The formation energy and band gap given here for 10 crystals of space group Cm came from PBE calculations run in Quantum ESPRESSO. The mean atomic mass was worked out from the formula and was not part of the computed results.

```
crystal     formation energy (eV/atom)  mean atomic mass (u)  band gap (eV)
Cd6Se5S                          -0.62                  91.8           0.58
Si2GeC                            0.19                  35.2           0.00
HfSi4C5                          -0.15                  35.1           1.34
Sc3InO6                          -2.93                  34.6           3.46
Ge2Bi2Te5                        -0.11                 133.5           0.28
Al2Ga2P3N                        -0.52                  37.5           1.01
ScIn3O6                          -1.94                  48.5           1.59
Zn6SnTe6Se                       -0.37                  96.8           0.28
AlIn2As2P                        -0.33                  72.9           0.46
Si7Ge4Sn3                         0.09                  60.2           0.26
```

In most pairs of crystals, the one with the higher formation energy had the smaller band gap. HfSi4C5 and Cd6Se5S did not fit this. The formation energy of HfSi4C5 was higher (-0.15 eV/atom against -0.62 eV/atom), but its band gap, 1.34 eV, was larger than the 0.58 eV of Cd6Se5S. The band gap was largest for Sc3InO6 and smallest for Si2GeC, with values of 3.46 eV and 0.00 eV.